## Formation energy, density and band gap across crystals of 5 elements

This brief covers 8 crystals of 5 elements. For each, it gives formation energy, density and band gap. The values come from PBEsol calculations run in VASP 6.6.1.

| crystal | structure | formation energy (eV/atom) | density (g/cm³) | band gap (eV) |
|---|---|---|---|---|
| Li2TaNb3In2N8 | C222 | −0.7097 | 8.0 | 0.0 |
| Cu2HgPbSeS3 | P1 | −0.2158 | 6.6 | 0.0 |
| HfTiSiSnO8 | Pmmm | −2.6780 | 6.4 | 1.4 |
| SrCaRuSnO6 | P4mm | −2.0186 | 5.8 | 0.0 |
| CsRbZrI3Br3 | C2 | −1.6181 | 4.5 | 1.8 |
| Cs2SnPbBr3Cl3 | Cmmm | −1.4409 | 4.2 | 0.7 |
| CsKTlAgCl6 | P4/nmm | −1.2379 | 4.1 | 0.0 |
| Sr4MgCdSi4O14 | P-4 | −2.9219 | 4.0 | 3.9 |

The trend is negative. A higher formation energy usually comes with a smaller band gap. The trend fails for Cs2SnPbBr3Cl3 and SrCaRuSnO6. By formation energy, Cs2SnPbBr3Cl3 is ahead: −1.4409 eV/atom against −2.0186 eV/atom. By band gap, the result is larger for Cs2SnPbBr3Cl3: 0.7 eV against 0.0 eV. Mean band gap: 1.8 eV for the 3 crystals that contain oxygen, 0.5 eV for all others.